## Table of crystals of space group R-3m with density and volume per atom

Here are 10 crystals of space group R-3m with their density and volume per atom. These values come from MS2 calculations run in VASP. The mean atomic mass isn't a calculated result. It follows directly from the chemical formula.

| crystal | density (g/cm³) | volume per atom (Å³) | mean atomic mass (u) |
|---|---|---|---|
| Ca2N | 2.152 | 24.2 | 31.39 |
| SiGe | 3.911 | 21.4 | 50.36 |
| MnS | 4.278 | 16.9 | 43.50 |
| Ti5C2N3 | 5.212 | 9.7 | 30.54 |
| Sb | 6.898 | 29.3 | 121.76 |
| Zr2CN | 6.936 | 12.5 | 52.12 |
| SnPbSe2 | 7.284 | 27.6 | 120.96 |
| TiNb3Al4Ru8 | 8.989 | 14.4 | 77.69 |
| Bi | 10.192 | 34.0 | 208.98 |
| Ag | 10.626 | 16.9 | 107.87 |

On the whole, mean atomic mass and density rise together here. Where the mean atomic mass is higher, the density is usually higher as well. Sb and TiNb3Al4Ru8 go against the trend. The mean atomic mass is higher for Sb (121.76 u versus 77.69 u), but the density of Sb (6.898 g/cm³) is lower than that of TiNb3Al4Ru8 (8.989 g/cm³). The lower density of Sb comes entirely from the room its atoms occupy. The volume per atom is 29.3 Å³, compared with 14.4 Å³ for TiNb3Al4Ru8, which outweighs the heavier atoms of Sb. Another exception: SiGe has a higher mean atomic mass than Ti5C2N3 (50.36 u against 30.54 u), but its density is lower, 3.911 g/cm³ compared with 5.212 g/cm³. Compared with Ti5C2N3, the crystal SiGe has heavier atoms but also more volume per atom, 21.4 Å³ against 9.7 Å³. Since density is mean atomic mass over volume per atom, the larger volume makes SiGe the less dense one. Averaged over the 3 crystals that contain nitrogen, the density comes to 4.767 g/cm³, compared with 7.454 g/cm³ for the remaining ones.